The following table gives the longitudinal speed of sound, Poisson's ratio and shear modulus of 11 crystals that contain zinc. The values are results of Stillinger-Weber calculations carried out in LAMMPS.

| crystal | structure | longitudinal speed of sound (km/s) | Poisson's ratio | shear modulus (GPa) |
|---|---|---|---|---|
| ZnCd2HgSe4 | Cm | 3.9 | 0.2897 | 28 |
| Zn3Cd6HgTe8Se2 | C2 | 3.5 | 0.3077 | 21 |
| Zn4Cd2Te3S3 | Cm | 4.6 | 0.3127 | 30 |
| Zn2TeSe | Pm | 4.6 | 0.3146 | 32 |
| Zn3Cd2HgTe3Se3 | P31m | 3.7 | 0.3211 | 23 |
| Zn5Te4Se | R3m | 4.1 | 0.3241 | 24 |
| ZnCdHgTe3 | Cc | 3.2 | 0.3268 | 18 |
| Zn2CdHg3Te3S3 | Cm | 3.8 | 0.3309 | 24 |
| Zn5SeS4 | Imm2 | 5.2 | 0.3457 | 28 |
| Zn2Hg6Te6SeS | R3m | 3.1 | 0.3467 | 17 |
| ZnHgS2 | P-4m2 | 4.2 | 0.3712 | 22 |

The highest shear modulus belongs to Zn2TeSe (32 GPa) and the lowest to Zn2Hg6Te6SeS (17 GPa). On the whole, the longitudinal speed of sound is higher where the shear modulus is higher.

The tendency fails for Zn2CdHg3Te3S3 relative to ZnHgS2: the shear modulus is higher for Zn2CdHg3Te3S3 (24 GPa, as against 22 GPa), whereas the longitudinal speed of sound is lower (3.8 km/s, as against 4.2 km/s). Averaged over the 7 crystals that contain mercury, the shear modulus is 22 GPa, against 28 GPa for the others. Calculations of this kind do not show whether all of these crystals can be made, and some of them exist only on paper.